## Table of crystals of space group C2 that contain oxygen with density, band gap and volume per atom

The table holds 12 crystals of space group C2 that contain oxygen. It lists their density, band gap and volume per atom. VASP was used to compute these with r2SCAN. Unlike the other values, the mean atomic mass is not computed. It comes from the formula alone.

| crystal | mean atomic mass (u) | density (g/cm³) | band gap (eV) | volume per atom (Å³) |
|---|---|---|---|---|
| Lu3Y3Ta2O14 | 62.61 | 7.95 | 3.9 | 13.07 |
| La3YTa2Nb2O16 | 54.56 | 6.73 | 4.2 | 13.46 |
| ZrHf5O2 | 126.96 | 12.29 | 0.0 | 17.16 |
| Rb2NaTi2AgO6 | 41.13 | 4.48 | 2.8 | 15.24 |
| YScTa2O8 | 51.98 | 7.39 | 4.3 | 11.68 |
| LuScSi2O7 | 35.28 | 4.87 | 5.3 | 12.04 |
| In3Cu5O4 | 60.52 | 6.07 | 0.0 | 16.57 |
| TaNbAg2O6 | 58.56 | 6.11 | 1.9 | 15.91 |
| KLiNb2O6 | 32.78 | 3.93 | 4.0 | 13.87 |
| YScSi2O7 | 27.46 | 3.74 | 5.3 | 12.20 |
| LuYSc2Ta4O16 | 55.57 | 7.96 | 4.3 | 11.59 |
| Y3Ta2Al3O14 | 42.43 | 5.13 | 4.0 | 13.74 |

The mean band gap is 4.8 eV for the 4 crystals that contain scandium. It is 2.6 eV for the others. The band gap mostly falls as the volume per atom grows. A few crystals may break this pattern. An exception: LuScSi2O7 has a volume per atom of 12.04 Å³, above the 11.59 Å³ of LuYSc2Ta4O16. Its band gap, 5.3 eV, is larger than the 4.3 eV of LuYSc2Ta4O16. Another exception follows from YScSi2O7 and YScTa2O8. For YScSi2O7, the volume per atom is 12.20 Å³. For YScTa2O8, it is 11.68 Å³. So YScSi2O7 has the larger volume per atom. The band gap of YScSi2O7, however, is larger: 5.3 eV against 4.3 eV.